Calculated effective electron mass and band gap of crystals that contain aluminium

We calculated the effective electron mass and band gap of 8 crystals that contain aluminium with SCAN, using GPAW. The values are collected below. The crystal structures were relaxed beforehand with r2SCAN. The column for mean atomic mass is taken from the formula of each crystal rather than calculated.

| crystal | mean atomic mass (u) | electron mass (mₑ) | band gap (eV) |
|---|---|---|---|
| Na3AlF6 (Fm-3m) | 21.0 | 0.6 | 7.0 |
| YAlO3 (cubic perovskite) | 32.8 | 0.5 | 3.4 |
| AlGa2InO6 (R3) | 37.7 | 0.3 | 3.3 |
| AlGa2BN4 (Pm) | 29.2 | 0.4 | 3.0 |
| Al6AsP5 (C222) | 32.6 | 0.3 | 1.8 |
| Al8As5P3 (Amm2) | 42.7 | 0.3 | 1.7 |
| Al2Ga3InP6 (P3m1) | 47.0 | 0.4 | 1.5 |
| ScAlBi2O6 (P4/mmm) | 58.6 | 0.2 | 1.0 |

Crystals with a higher mean atomic mass mostly have a smaller band gap. YAlO3 goes against this tendency. Its mean atomic mass is higher than that of AlGa2BN4 (32.8 u against 29.2 u), yet its band gap is larger (3.4 eV against 3.0 eV). The mean band gap is 1.7 eV for the 3 crystals that contain phosphorus and 3.5 eV for all others. The band gap is largest for Na3AlF6 and smallest for ScAlBi2O6, with values of 7.0 eV and 1.0 eV.